### Minimum direct gaps across crystals of space group P-4m2

What follows are the calculated minimum direct gaps of 6 crystals of space group P-4m2. The method was HSE06, and the program was VASP. The crystal structures were relaxed beforehand with PBE+D3(BJ). No calculation was needed for the mean atomic mass. The chemical formula fixes it.

```
crystal  minimum direct gap (eV)  mean atomic mass (u)
HgIBr                      1.796                   136
InCuTe2                    0.617                   108
CdIBr                      2.925                   106
CuAgBr2                    2.188                    83
CuAgCl2                    2.692                    61
LiCuBr2                    3.522                    58
```

The mean atomic mass and the minimum direct gap mostly pull in opposite directions. A higher mean atomic mass usually comes with a smaller minimum direct gap. HgIBr and InCuTe2 go against this tendency. HgIBr has the higher mean atomic mass, 136 u against 108 u. Yet its minimum direct gap is larger, 1.796 eV against 0.617 eV.